**Crystals that contain tin, computed density, density of states near the Fermi level and mean nearest-neighbour distance**

For 7 crystals that contain tin, density, density of states near the Fermi level and mean nearest-neighbour distance were calculated with PBE, using CP2K 2026.2. The results are tabulated below. The mass column is derived from the formula alone.

| crystal | structure | mean atomic mass (u) | density (g/cm³) | DOS within 0.2 eV of the Fermi level (states/eV per atom) | mean nearest-neighbour distance (Å) |
|---|---|---|---|---|---|
| Nb3Sn | P6_3/mmc | 99.36 | 8.51 | 1.2 | 2.876 |
| Pt4GeSn | P-6m2 | 161.94 | 15.94 | 0.5 | 2.680 |
| TiReSnTe6 | Cm | 124.27 | 6.78 | 0.5 | 2.787 |
| BaSrRuSnO6 | I-4 | 54.07 | 6.42 | 0.4 | 2.169 |
| Au6GeSn | Pmm2 | 171.64 | 15.00 | 0.3 | 2.908 |
| Si2GeSn2 | R3m | 73.24 | 4.47 | 0.2 | 2.560 |
| SnC | R-3m | 65.36 | 6.25 | 0.1 | 1.899 |

- In most pairs of crystals, the one with the larger mean nearest-neighbour distance also has the higher mean atomic mass.
- Nb3Sn and Pt4GeSn break the pattern. Mean nearest-neighbour distance: 2.876 Å for Nb3Sn, 2.680 Å for Pt4GeSn. Mean atomic mass: 99.36 u for Nb3Sn, 161.94 u for Pt4GeSn, so the mean atomic mass of Nb3Sn is lower.
- The largest mean nearest-neighbour distance in the table belongs to Au6GeSn (2.908 Å), the smallest to SnC (1.899 Å).
- Nb3Sn and Au6GeSn have nearly the same mean nearest-neighbour distance (2.876 Å, 2.908 Å) but clearly different mean atomic mass (99.36 u, 171.64 u).

Expect slightly large volumes from PBE, and so slightly low densities.